## Work function and mean nearest-neighbour distance across films that contain oxygen

Work function and mean nearest-neighbour distance, calculated with r2SCAN+D3(BJ) in the unnamed plane-wave code, for 6 films that contain oxygen. Values are below.

```
crystal,crystal structure,film,work function (eV),mean nearest-neighbour distance (Å)
Zr3O2(10-11),R-3c,9.2 Å,2.9,2.18
Ti2AlO5(001),Cmcm,14.5 Å,3.2,1.85
Sc6In2O(111),Fm-3m,5.1 Å,4.0,2.43
Rh2O3(0001),R-3c,4.7 Å,5.2,1.94
IrO2(100),P4_2/mnm,6.8 Å,6.4,1.94
AuO(110),P2_1/c,7.8 Å,6.4,2.01
```

Largest value of mean nearest-neighbour distance is for Sc6In2O(111) (2.43 Å). Smallest is for Ti2AlO5(001) (1.85 Å). In this table, work function does not track mean nearest-neighbour distance in any visible way.